This table holds 10 crystals of space group R-3c that contain oxygen. The formation energy and density shown for each were calculated with PBE in VASP 6.6.1.

\begin{tabular}{lrr}
\hline
crystal & formation energy (eV/atom) & density (g/cm³) \\
\hline
LuYO3 & -3.49 & 7.38 \\
PrAlO3 & -3.26 & 6.62 \\
NaSr3BiO6 & -2.13 & 5.62 \\
Ba4PdO6 & -2.12 & 6.39 \\
MgCO3 & -2.07 & 2.91 \\
Cs6Cl4O & -1.73 & 3.52 \\
Cs6Br4O & -1.65 & 3.75 \\
GaInO3 & -1.58 & 6.87 \\
Cs6I4O & -1.50 & 3.76 \\
CuBiO3 & -0.73 & 7.77 \\
\hline
\end{tabular}

Of all entries, CuBiO3 has the highest density, at 7.77 g/cm³, and MgCO3 the lowest, at 2.91 g/cm³. I find no clear connection between density and formation energy among these crystals.

Along Cs6Cl4O 3.52 g/cm³, Cs6Br4O 3.75 g/cm³, Cs6I4O 3.76 g/cm³ only one element is replaced, each time by the next one down the same group, and the density goes up every time. The 3 crystals that contain caesium have a mean density of 3.68 g/cm³. For the others the mean is 6.22 g/cm³.

PBE usually gives volumes slightly larger than measured, and so densities that are slightly too low.